**Crystals that contain antimony: mean nearest-neighbour distance and density**

We calculate the mean nearest-neighbour distance and density of 20 crystals that contain antimony with PET-OMat-S in UPET and collect the values in the table below. The formula alone fixes the mean atomic mass, so it is not a calculated result.

```
crystal	structure	mean nearest-neighbour distance (Å)	mean atomic mass (u)	density (g/cm³)
AlSbPN	P3m1	2.137	48	4.115
AlGaSbP3	P3m1	2.425	52	3.591
AlGa3SbAsP2	Aem2	2.436	62	4.355
InGeSbS4	I-4m2	2.667	62	4.562
Al3GaSb2As2	Fmm2	2.557	68	4.214
Ga2SbP	R-3m	2.661	73	5.862
Al3BiSbP	P3m1	2.552	74	4.400
CaCuSb	P6_3/mmc	2.815	75	5.297
GaB2Sb3	P3m1	2.356	76	5.794
AlGa2Sb2As	Imm2	2.563	81	4.833
Co3NiSb3As5	Pm	2.405	81	7.591
ZnInNiSb	P3m1	2.592	90	7.575
AlGa5Sb6	C222	2.692	92	5.093
Cd2SbCl	R-3m	2.991	96	5.664
GaSb	Pa-3	2.674	96	5.792
In4GeSb2S	I-42m	2.730	101	5.097
GeSnSb2	I-42d	2.998	109	6.746
Ba2Mn2BiSb3	Immm	3.071	120	6.339
BaSb2	P2_1/m	3.152	127	5.790
In2AuSb3	P-3m1	2.942	132	8.003
```

The density ranges from 3.591 g/cm³ for AlGaSbP3 to 8.003 g/cm³ for In2AuSb3. In most pairs of crystals, the one with the higher mean atomic mass also has the higher density. AlGa5Sb6 and Ga2SbP go against this tendency: AlGa5Sb6 has the higher mean atomic mass (92 u against 73 u), yet its density is lower (5.093 g/cm³ against 5.862 g/cm³). We compare the two factors of the density. The mean atomic mass of AlGa5Sb6 is higher, which raises its density, but its volume per atom of 30.05 Å³ exceeds the 20.69 Å³ of Ga2SbP by enough that AlGa5Sb6 is still the less dense crystal. Of the crystals, 7 contain aluminium. Their mean density is 4.372 g/cm³, compared with 6.162 g/cm³ for the rest.